Entries: 15 crystals that contain palladium. Columns: elastic constant C33, elastic constant C11 and formation energy, as calculated with MACE-MPA-0 in MACE 0.3.16.

| crystal | structure | C33 (GPa) | C11 (GPa) | formation energy (eV/atom) |
|---|---|---|---|---|
| TiCdPd2 | P4/mmm | 122 | 124 | −0.5242 |
| InAuPd3Sn | P3m1 | 176 | 157 | −0.4407 |
| PdPt3Sb8 | R-3 | 134 | 144 | −0.4397 |
| Hf2ZnPd | P4/mmm | 145 | 148 | −0.4107 |
| PdPt3Te8 | R-3 | 105 | 100 | −0.3158 |
| MnFe2Pd9 | P4/mmm | 215 | 219 | −0.1517 |
| Pd2Pt3 | R-3m | 308 | 324 | −0.0318 |
| Co2Ag5Pd2Sn3 | P3m1 | 124 | 151 | −0.0129 |
| Fe9Pd2Pt | P4/mmm | 164 | 168 | 0.0173 |
| FePd | NiAs type | 316 | 253 | 0.0178 |
| Co3Ni4Pd8Pt | R3m | 312 | 296 | 0.0630 |
| Ni3Pd | R-3m | 352 | 335 | 0.0741 |
| Ni3Pd2 | R-3m | 333 | 300 | 0.0743 |
| Co5Pd3 | P-6m2 | 307 | 293 | 0.0775 |
| NiPd | WC type | 302 | 260 | 0.0899 |

The formation energy and the elastic constant C11 tend to rise together, with some exceptions. NiPd and Pd2Pt3 run against this: NiPd has the higher formation energy (0.0899 eV/atom against −0.0318 eV/atom), yet its elastic constant C11 is lower, 260 GPa against 324 GPa. The formation energy spans −0.5242 eV/atom (TiCdPd2) to 0.0899 eV/atom (NiPd).